# Table of Young's modulus and linear thermal expansion coefficient at 300 K for crystals of space group P4/mmm

Calculations with PET-OMAD-S, performed in UPET, provide the Young's modulus and linear thermal expansion coefficient at 300 K of the 9 crystals of space group P4/mmm tabulated below.

```
crystal   Young's modulus (GPa)  linear thermal expansion at 300 K (×10⁻⁶/K)
Ca2SeS                    88.65                                         15.5
RbKBr2                    18.77                                         41.9
LaYSe2                    62.43                                         15.6
Cd3SnSe4                  71.95                                         17.9
CoNiSi4                  205.91                                          9.0
AuPd                     102.52                                         12.4
CaPbS2                    79.18                                         16.7
NbIr                     247.76                                          8.5
Al3Cu                    101.69                                         18.3
```

Among the entries, RbKBr2 has the largest linear thermal expansion coefficient at 300 K, at 41.9 ×10⁻⁶/K, and NbIr has the smallest linear thermal expansion coefficient at 300 K, at 8.5 ×10⁻⁶/K. Crystals with a larger linear thermal expansion coefficient at 300 K tend to have a lower Young's modulus, although the relation is not strict. The trend does not hold for all pairs. The linear thermal expansion coefficient at 300 K of Al3Cu is larger than that of LaYSe2 (18.3 ×10⁻⁶/K against 15.6 ×10⁻⁶/K), but its Young's modulus is higher (101.69 GPa against 62.43 GPa).